Table of effective hole mass, mean nearest-neighbour distance and maximum zone-centre phonon frequency without LO shift for crystals that contain gold

The following data cover 9 crystals that contain gold. For each, the table gives the effective hole mass, mean nearest-neighbour distance and maximum zone-centre phonon frequency without LO shift, calculated with PBE+D3(BJ) in VASP 6.6.1.

```
crystal           hole mass (mₑ)  mean nearest-neighbour distance (Å)  max. phonon at Γ, no LO shift (cm⁻¹)
Au2IBr (I4_1md)              0.9                                 2.48                                 220.9
Au2WS4 (P-42m)               0.7                                 2.33                                 423.6
AuI (P4_2/ncm)               0.5                                 2.64                                 198.5
AuBr (P4_2/ncm)              0.7                                 2.48                                 240.0
CuAuO4F2 (C2)                2.2                                 1.63                                1141.2
NbAuSe2O7 (Cmcm)             2.2                                 1.84                                 887.6
AuBr (I4_1/amd)              0.4                                 2.43                                 237.0
ScAuBr4 (C2/m)               1.0                                 2.68                                 261.9
AuCl (P4_2/ncm)              0.7                                 2.34                                 332.2
```

The highest maximum zone-centre phonon frequency without LO shift in the table belongs to CuAuO4F2 (1141.2 cm⁻¹). The lowest maximum zone-centre phonon frequency without LO shift belongs to AuI (198.5 cm⁻¹). The maximum zone-centre phonon frequency without LO shift and the mean nearest-neighbour distance tend to run in opposite directions here. Where the maximum zone-centre phonon frequency without LO shift is higher, the mean nearest-neighbour distance is mostly smaller. Compare ScAuBr4 with Au2IBr: the maximum zone-centre phonon frequency without LO shift of ScAuBr4 is higher (261.9 cm⁻¹ against 220.9 cm⁻¹), while its mean nearest-neighbour distance is larger (2.68 Å against 2.48 Å). This runs against the tendency. The maximum zone-centre phonon frequency without LO shift falls at every step along AuCl 332.2 cm⁻¹, AuBr (P4_2/ncm) 240.0 cm⁻¹, AuI 198.5 cm⁻¹. In this series one element is replaced by the next one down its group, and nothing else changes.